This table covers 12 crystals that contain antimony. For each crystal it gives effective hole mass and density. The values come from rev-vdW-DF2 calculations run in VASP.

| crystal | hole mass (mₑ) | density (g/cm³) |
|---|---|---|
| Sb5As3Se12 (Pm) | 0.470 | 5.6 |
| Ag2PbSbI (P3m1) | 0.279 | 7.4 |
| SbSBr (Pnma) | 0.727 | 4.9 |
| B2SbN3 (P6_3/mcm) | 1.170 | 4.7 |
| ScSbO3 (P4mm) | 0.575 | 5.1 |
| BSbN2 (P-3m1) | 0.593 | 4.7 |
| AlB3SbN3 (Imm2) | 0.516 | 3.6 |
| La2BeSb2Te (P-6m2) | 0.439 | 4.8 |
| Bi5SbTe8S (Cm) | 0.258 | 7.3 |
| TiSb2O6F2 (P-3m1) | 2.708 | 4.5 |
| LiSbO2 (P4mm) | 0.970 | 4.6 |
| YGeSb3Te7 (P3m1) | 0.147 | 6.1 |

The density ranges from 3.6 g/cm³ for AlB3SbN3 to 7.4 g/cm³ for Ag2PbSbI. Sorting by effective hole mass gives a rough picture of the density. Crystals with a larger effective hole mass mostly have a lower density. B2SbN3 and AlB3SbN3 are an example of an exception. Although the effective hole mass of B2SbN3 is larger, at 1.170 mₑ against 0.516 mₑ, its density is higher, at 4.7 g/cm³ against 3.6 g/cm³. The 3 crystals that contain boron have a mean density of 4.3 g/cm³. The other crystals have a mean density of 5.6 g/cm³.